**Point defects in crystals that contain strontium: outward shift of the neighbours, maximum shift of a host atom and defect formation energy**

Using Quantum ESPRESSO 7.5 with PBEsol, we obtained the outward shift of the neighbours, maximum shift of a host atom and defect formation energy of 10 point defects in crystals that contain strontium, listed in the table below.

```
crystal	crystal structure	defect	mean outward shift of neighbours (Å)	max. shift of a host atom (Å)	defect formation energy (eV)
Sr4CdHgGe2	R-3m	Sr vacancy (next to 3 Cd, 4 Ge and 1 Hg), cell of 31 atoms	-0.756	1.37	1.041
Ba3Sr	Fm-3m	Sr vacancy, cell of 31 atoms	-0.147	0.18	1.103
BaSr4	R-3m	Sr vacancy (next to 3 Ba and 9 Sr), cell of 34 atoms	-0.024	0.05	1.087
SrGe2PbO6	P4/mmm	O vacancy (site 1 of 2), cell of 29 atoms	-0.004	0.24	3.596
Sr2TiNbO6	Fm-3m	Sr vacancy, cell of 29 atoms	0.057	0.11	3.574
BaSrTi2O6	P4mm	O vacancy (site 2 of 4), cell of 29 atoms	0.100	0.17	5.287
SrSiO3	cubic perovskite	Si vacancy, cell of 39 atoms	0.180	0.18	11.042
SrCuP	P6_3/mmc	P vacancy, cell of 23 atoms	0.254	0.25	3.678
Ba2SrTi3O9	P4mm	O vacancy (site 4 of 6), cell of 29 atoms	0.270	0.27	5.208
SrTiSeO2	P4mm	O vacancy, cell of 29 atoms	0.343	0.34	4.990
```

The outward shift of the neighbours is largest for the O vacancy in SrTiSeO2 at 0.343 Å and smallest for the Sr vacancy in Sr4CdHgGe2 at -0.756 Å. As the defect formation energy grows, the outward shift of the neighbours tends to grow with it, though not in every case. Compare the Si vacancy in SrSiO3 and the O vacancy in SrTiSeO2: the defect formation energy is 11.042 eV for the Si vacancy in SrSiO3 and 4.990 eV for the O vacancy in SrTiSeO2, while the outward shift of the neighbours is 0.180 Å and 0.343 Å. Against the tendency, the outward shift of the neighbours of the Si vacancy in SrSiO3 is smaller. The comparison of the O vacancy in BaSrTi2O6 with the P vacancy in SrCuP gives one more exception. With 5.287 eV, the defect formation energy of the O vacancy in BaSrTi2O6 is higher than the 3.678 eV of the P vacancy in SrCuP, but the outward shift of the neighbours of the O vacancy in BaSrTi2O6 is smaller, 0.100 Å against 0.254 Å. The mean outward shift of the neighbours is 0.158 Å for the 6 crystals that contain oxygen and -0.168 Å for the remaining ones. The pure elements serve as the source and sink of atoms for the defect energies, and the defects carry no charge.